Each of the 14 crystals of space group P-3m1 that contain nitrogen in the table was calculated with LDA in GPAW, and the columns give the lattice parameter a and band gap that came out.

```
crystal     a (Å)  band gap (eV)
HfTi3AlN3  2.9954            0.0
HfMoN2     2.9018            0.0
TiMo3N4    2.8108            0.0
TiMoN2     2.8103            0.0
Ta3WN4     2.8690            0.0
ZrMoN2     2.9095            0.0
Hf3CN2     3.1910            0.0
WMo3N4     2.8090            0.0
Sc2AlN3    3.0474            0.2
Sc2GaN3    3.0990            0.7
SrZn2N2    3.4590            0.8
Hf2CN4     3.4697            2.5
Al5InN6    2.9098            3.0
Y2CN2O2    3.6414            3.8
```

A larger band gap is usually found in the crystals with a larger lattice parameter a, although not in every case. Compare Hf3CN2 with Al5InN6. Although Hf3CN2 has a larger lattice parameter a (3.1910 Å versus 2.9098 Å), its band gap is smaller (0.0 eV versus 3.0 eV). Of the crystals in the table, 3 contain carbon. Their mean lattice parameter a is 3.4340 Å, while the others have a mean of 2.9655 Å.